Exercise: comparing volume per atom and formation energy across crystals of space group R3m

The values in the table are not measured but calculated: volume per atom and formation energy for 15 crystals of space group R3m, obtained with SevenNet-l3i5 in SevenNet. The mean atomic mass in the table is simply derived from the formula of each crystal.

```json
[
  {"crystal": "MgSnBi2", "mean atomic mass (u)": 140.2, "volume per atom (Å³)": 39.8, "formation energy (eV/atom)": 0.019},
  {"crystal": "In5BiSb4", "mean atomic mass (u)": 127.0, "volume per atom (Å³)": 37.4, "formation energy (eV/atom)": -0.084},
  {"crystal": "Cs2TiI3Br3", "mean atomic mass (u)": 103.8, "volume per atom (Å³)": 42.0, "formation energy (eV/atom)": -1.450},
  {"crystal": "Al2Cd4AgIr", "mean atomic mass (u)": 100.5, "volume per atom (Å³)": 20.3, "formation energy (eV/atom)": -0.090},
  {"crystal": "ZnHgSeS", "mean atomic mass (u)": 94.3, "volume per atom (Å³)": 25.3, "formation energy (eV/atom)": -0.437},
  {"crystal": "Co3Ag3Sn2", "mean atomic mass (u)": 92.2, "volume per atom (Å³)": 15.9, "formation energy (eV/atom)": 0.165},
  {"crystal": "Hf4TiCN4", "mean atomic mass (u)": 83.0, "volume per atom (Å³)": 11.5, "formation energy (eV/atom)": -1.636},
  {"crystal": "CoCu2Ag", "mean atomic mass (u)": 73.5, "volume per atom (Å³)": 13.4, "formation energy (eV/atom)": 0.211},
  {"crystal": "MgOsP2", "mean atomic mass (u)": 69.1, "volume per atom (Å³)": 20.7, "formation energy (eV/atom)": -0.091},
  {"crystal": "Ru4GeC3", "mean atomic mass (u)": 64.1, "volume per atom (Å³)": 13.3, "formation energy (eV/atom)": 0.352},
  {"crystal": "SnGeSiC", "mean atomic mass (u)": 57.9, "volume per atom (Å³)": 18.4, "formation energy (eV/atom)": 0.339},
  {"crystal": "ZnCdO2", "mean atomic mass (u)": 52.4, "volume per atom (Å³)": 14.6, "formation energy (eV/atom)": -1.170},
  {"crystal": "BaSrZr2O6", "mean atomic mass (u)": 50.3, "volume per atom (Å³)": 15.1, "formation energy (eV/atom)": -3.210},
  {"crystal": "AlInCuO4", "mean atomic mass (u)": 38.5, "volume per atom (Å³)": 11.5, "formation energy (eV/atom)": -1.714},
  {"crystal": "Al3Ga2N5", "mean atomic mass (u)": 29.0, "volume per atom (Å³)": 11.1, "formation energy (eV/atom)": -1.063}
]
```

If we order the crystals by volume per atom, the mean atomic mass mostly increases along the list as well. A case that runs against it is BaSrZr2O6, whose volume per atom of 15.1 Å³ exceeds the 11.5 Å³ of Hf4TiCN4, while its mean atomic mass of 50.3 u is lower than the value for Hf4TiCN4, 83.0 u. Of the crystals in the table, Cs2TiI3Br3 has the largest volume per atom, 42.0 Å³, and Al3Ga2N5 the smallest, 11.1 Å³.

The calculations say nothing about whether each of these crystals can be made. Some of them exist only on paper so far.